# Results for films with (11-20) faces: surface energy and mean nearest-neighbour distance

The table gives surface energy and mean nearest-neighbour distance for 14 films with (11-20) faces, calculated with SevenNet-0+D3(BJ) in SevenNet.

| crystal | crystal structure | film | surface energy (J/m²) | mean nearest-neighbour distance (Å) |
|---|---|---|---|---|
| HgCdSe2(11-20) | P3m1 | 8.8 Å | 0.33 | 2.620 |
| AlGa3Sb2As2(11-20) | P3m1 | 8.4 Å | 0.60 | 2.502 |
| Cs2O(11-20) | R-3m | 18.6 Å | 0.30 | 2.744 |
| Zn5Te2Se2S(11-20) | R3m | 4.1 Å | 0.40 | 2.422 |
| ZnSiN2(11-20) | R-3m | 8.5 Å | 2.17 | 1.854 |
| LiNbO3(11-20) | R3c | 5.2 Å | 1.13 | 1.878 |
| CaIn2P2(11-20) | P6_3/mmc | 6.0 Å | 0.92 | 2.597 |
| ZnCdTeSe(11-20) | R3m | 6.6 Å | 0.44 | 2.523 |
| Al2O3(11-20) | R-3 | 4.8 Å | 1.74 | 1.759 |
| La2SeO2(11-20) | P-3m1 | 6.1 Å | 1.00 | 2.454 |
| Ga5As3P2(11-20) | R3m | 5.9 Å | 0.87 | 2.381 |
| ScCuS2(11-20) | P3m1 | 3.8 Å | 0.79 | 2.300 |
| GaAlP2(11-20) | P3m1 | 5.8 Å | 1.00 | 2.335 |
| Ga2AsP(11-20) | R3m | 7.8 Å | 0.89 | 2.359 |

Crystals with a larger mean nearest-neighbour distance mostly have a lower surface energy. La2SeO2(11-20) goes against this. Its mean nearest-neighbour distance is larger than that of ScCuS2(11-20) (2.454 Å against 2.300 Å), yet its surface energy is higher (1.00 J/m² against 0.79 J/m²). A further exception is CaIn2P2(11-20) against Zn5Te2Se2S(11-20). Its mean nearest-neighbour distance is larger, 2.597 Å to 2.422 Å, but its surface energy, 0.92 J/m², is higher than the 0.40 J/m² of Zn5Te2Se2S(11-20). Among the crystals, the 4 that contain selenium average 0.54 J/m² in surface energy. The others average 1.04 J/m².